Using tblite with GFN1-xTB, we computed the outward shift of the neighbours and maximum shift of a host atom of 12 nitrogen vacancies. The results are listed in the table.

```
crystal    crystal structure                                                              defect  mean outward shift of neighbours (Å)  max. shift of a host atom (Å)
HfTi3C2N2               Pmmm                 N vacancy (next to 2 Hf and 4 Ti), cell of 31 atoms                                -0.022                           0.14
Si4GeSnN8                R3m                 N vacancy (next to 3 Si and 1 Sn), cell of 27 atoms                                -0.014                           0.58
ZrTi4N5                 I4/m                 N vacancy (next to 5 Ti and 1 Zr), cell of 29 atoms                                -0.063                           0.13
Ti4CN3                 P-3m1                           N vacancy (site 2 of 2), cell of 31 atoms                                 0.000                           0.05
Ti8N5                  P-4m2                           N vacancy (site 3 of 4), cell of 25 atoms                                -0.034                           0.09
TiN                   I4/mmm  N vacancy, +3% biaxial strain in the (001) plane, cell of 31 atoms                                -0.084                           0.10
HfTi4C2N3                 Cm                           N vacancy (site 1 of 3), cell of 29 atoms                                -0.020                           0.07
Ti2CN                   Pmm2                                         N vacancy, cell of 31 atoms                                 0.020                           0.13
V2N                    P-31m                           N vacancy (site 2 of 2), cell of 26 atoms                                -0.051                           0.06
Ti5CN4                  R-3m                           N vacancy (site 1 of 2), cell of 39 atoms                                -0.038                           0.06
Si5GeN8                   Pm                           N vacancy (site 8 of 8), cell of 27 atoms                                -0.061                           0.12
Si2GeN4               P2_1/m                           N vacancy (site 3 of 4), cell of 27 atoms                                -0.031                           0.11
```

The maximum shift of a host atom ranged from 0.05 Å for the N vacancy in Ti4CN3 to 0.58 Å for the N vacancy in Si4GeSnN8. Across the table, the outward shift of the neighbours did not follow the maximum shift of a host atom in any clear way. The 3 crystals that contain germanium had a mean maximum shift of a host atom of 0.27 Å, while the mean for the remaining crystals was 0.09 Å.